Iodine-doped crystals: computed maximum gap near the Fermi level and substitution energy

Below are 12 iodine-doped crystals with their maximum gap near the Fermi level and substitution energy. The values were calculated with PBE+D3(BJ), using GPAW.

| crystal | crystal structure | defect | max. gap near the Fermi level (eV) | substitution energy (eV) |
|---|---|---|---|---|
| WSe2 | P6_3/mmc | I-doped, cell of 24 atoms | 0.6 | 1.745 |
| WTeSe | P-6m2 | I-doped, cell of 24 atoms | 0.4 | 1.627 |
| GaInSeS | R3m | I-doped, cell of 28 atoms | 0.7 | 1.262 |
| BiSBr | Pnma | I-doped, cell of 24 atoms | 1.8 | 1.044 |
| W4Te3Se5 | P3m1 | I-doped, cell of 36 atoms | 0.5 | 0.958 |
| HfS2 | CdI2 type | I-doped, −3% biaxial strain in the (0001) plane, cell of 27 atoms | 0.6 | 0.888 |
| WMoTeS3 | P3m1 | I-doped, cell of 24 atoms | 0.3 | 0.829 |
| Mo4Te3Se2S3 | Cm | I-doped, cell of 24 atoms | 0.5 | 0.578 |
| Zr2SeS3 | P3m1 | I-doped, cell of 24 atoms | 0.2 | 0.555 |
| PtSn3Se2S6 | Cm | I-doped, cell of 24 atoms | 0.9 | 0.299 |
| Sn3Se4S2 | Cm | I-doped, cell of 27 atoms | 0.6 | 0.108 |
| Sn4Se3S5 | Cm | I-doped, cell of 24 atoms | 0.7 | -0.122 |

In this table the substitution energy and the maximum gap near the Fermi level show no clear relation. Of the crystals in the table, I-doped BiSBr has the largest maximum gap near the Fermi level, 1.8 eV, and I-doped Zr2SeS3 the smallest maximum gap near the Fermi level, 0.2 eV. All defects here are neutral. Their energies refer to atoms exchanged with the pure elements.